Density and volume per atom, computed for crystals of space group C2/c

UPET 0.3.1 calculations with PET-MAD-S 1.6 supplied the density and volume per atom of the 7 crystals of space group C2/c tabulated below. Being fixed by the formula, the mean atomic mass is listed for reference and was not calculated.

```
crystal   density (g/cm³)  mean atomic mass (u)  volume per atom (Å³)
TiSi2O6               3.2                  22.2                  11.7
Sc2AlN3               4.2                  26.5                  10.4
Sc3GaN4               5.0                  32.6                  10.9
ScGaInN3              6.8                  45.3                  11.1
SbO2                  6.6                  51.3                  12.9
BaS2                  3.7                  67.2                  29.8
Cu6Sn5                8.3                  88.6                  17.7
```

BaS2 shows the largest volume per atom in the table (29.8 Å³), while Sc2AlN3 shows the smallest (10.4 Å³). A higher mean atomic mass goes, on the whole, with a larger volume per atom. Compared with TiSi2O6, Sc3GaN4 has a higher mean atomic mass, 32.6 u against 22.2 u. Even so, its volume per atom of 10.9 Å³ is smaller than that of TiSi2O6, 11.7 Å³.